### Crystals of space group P4/mmm that contain fluorine compared by birefringence, maximum zone-centre phonon frequency without LO shift and mean nearest-neighbour distance

This section collects birefringence, maximum zone-centre phonon frequency without LO shift and mean nearest-neighbour distance for 10 crystals of space group P4/mmm that contain fluorine. The values are results of PBEsol calculations carried out with Quantum ESPRESSO 7.5. The mean atomic mass listed in the table is not a calculated result. It follows directly from the chemical formula.

| crystal | birefringence, extraordinary less ordinary index | mean atomic mass (u) | max. phonon at Γ, no LO shift (cm⁻¹) | mean nearest-neighbour distance (Å) |
|---|---|---|---|---|
| YHF2 | 0.1878 | 32.0 | 1359.18 | 2.142 |
| ScTlF4 | -0.0262 | 54.2 | 513.57 | 2.176 |
| SrZnF4 | 0.0031 | 38.2 | 420.62 | 2.276 |
| Na2CaOF2 | 0.0537 | 23.3 | 390.21 | 2.278 |
| SrCdF4 | -0.0072 | 46.0 | 375.96 | 2.388 |
| SrPbF4 | -0.0298 | 61.8 | 338.83 | 2.509 |
| BaSrF4 | 0.0033 | 50.2 | 337.24 | 2.549 |
| BaYSe2F | -0.3945 | 80.6 | 431.18 | 2.670 |
| CsKF2 | -0.0033 | 52.5 | 202.12 | 2.838 |
| CsTlF2 | -0.0055 | 93.8 | 187.41 | 2.863 |

When the crystals are compared pairwise, the one with the higher birefringence mostly has the lower mean atomic mass. An exception is found in CsKF2 and SrCdF4. The birefringence is -0.0033 for CsKF2 and -0.0072 for SrCdF4, so CsKF2 has the higher birefringence, while its mean atomic mass, 52.5 u, is higher than that of SrCdF4, 46.0 u. Among these crystals, YHF2 has the highest birefringence (0.1878), while BaYSe2F has the lowest (-0.3945).